## Calculated lattice parameter a and density for crystals of the Cu3Au type

Below are lattice parameter a and density of 14 crystals of the Cu3Au type. None of the values is measured. They were computed in VASP with PBEsol. Mean atomic mass comes from the chemical formula, not from the calculations.

```
crystal,a (Å),density (g/cm³),mean atomic mass (u)
Sr3Ca,5.805,2.6,76
Sr3Mg,5.567,2.8,72
Ca3Y,5.327,2.3,52
Ca3Lu,5.288,3.3,74
La3Pb,4.973,8.4,156
InSb3,4.726,7.6,120
GdIn3,4.577,8.7,125
YHf3,4.523,11.2,156
Ga3Se,4.305,6.0,72
TlAu3,4.212,17.7,199
Ga3P,4.105,5.8,60
Pt3Ir,3.896,21.8,194
Ni3Ge,3.526,9.4,62
TiCo3,3.525,8.5,56
```

- The lattice parameter a and the density tend to move in opposite directions. Crystals with a larger lattice parameter a mostly have a lower density.
- GdIn3 and Ga3P form an exception. GdIn3 has a larger lattice parameter a (4.577 Å against 4.105 Å). Its density is higher all the same (8.7 g/cm³ against 5.8 g/cm³).
- The highest density belongs to Pt3Ir, at 21.8 g/cm³. The lowest belongs to Ca3Y, at 2.3 g/cm³.